## Point defects in crystals that contain oxygen: calculated gap between filled and empty levels and maximum atomic spin moment

Using PBEsol as implemented in CP2K 2026.2, we computed the gap between filled and empty levels and maximum atomic spin moment of 8 point defects in crystals that contain oxygen. The table below summarizes these values. Before these calculations, the structures had been relaxed with PBE.

| crystal | crystal structure | defect | gap between filled and empty levels (eV) | max. spin moment of an atom (μB) |
|---|---|---|---|---|
| ScFeO3 | R3c | Fe-on-Sc antisite, cell of 40 atoms | 1.0 | 4.01 |
| SnSiO4 | Cmmm | Cr-doped, cell of 24 atoms | 0.1 | 2.22 |
| HfGeO4 | I4_1/a | Nb-doped, cell of 24 atoms | 0.6 | 0.98 |
| Li8HfO6 | R-3 | 16.7% N | 0.4 | 0.87 |
| Mg2CdO3 | I-4m2 | 10% Cu | 0.6 | 0.72 |
| BaTiO3 | R3m | Ba vacancy, cell of 34 atoms | 0.0 | 0.15 |
| Mg2TiSiO6 | Cm | Mg vacancy (6-fold site), cell of 29 atoms | 0.0 | 0.00 |
| WMoO6 | P4mm | W vacancy, cell of 31 atoms | 0.0 | 0.00 |

The maximum atomic spin moment and the gap between filled and empty levels largely move together, so a larger maximum atomic spin moment mostly comes with a larger gap between filled and empty levels. Compare Cr-doped SnSiO4 with Mg2CdO3 with 10% Cu. The maximum atomic spin moment is larger for Cr-doped SnSiO4 (2.22 μB against 0.72 μB), but the gap between filled and empty levels of Cr-doped SnSiO4 is smaller (0.1 eV against 0.6 eV).